Density of states near the Fermi level and mean nearest-neighbour distance of single layers that contain selenium

For 6 single layers that contain selenium, the table reports the density of states near the Fermi level and mean nearest-neighbour distance, computed at the r2SCAN level in the unnamed code.

```
crystal   DOS within 0.2 eV of the Fermi level (states/eV per atom)  mean nearest-neighbour distance (Å)
In2TeSeS                                                      0.171                               2.7159
ReWSe2S2                                                      0.481                               2.4282
TiSe2                                                         0.179                               2.5548
TaMoSe4                                                       0.476                               2.5556
Pd2TeSe                                                       0.960                               2.5225
Ga2TeSeS                                                      0.229                               2.5417
```

- Of the crystals listed, In2TeSeS has the largest mean nearest-neighbour distance (2.7159 Å) and ReWSe2S2 the smallest (2.4282 Å).
- Across the table, the density of states near the Fermi level mostly falls as the mean nearest-neighbour distance rises, though not in every case.
- TaMoSe4 and TiSe2 run against the tendency: with a mean nearest-neighbour distance of 2.5556 Å against 2.5548 Å, TaMoSe4 has the larger mean nearest-neighbour distance, whereas its density of states near the Fermi level, 0.476 states/eV per atom against 0.179 states/eV per atom, is higher.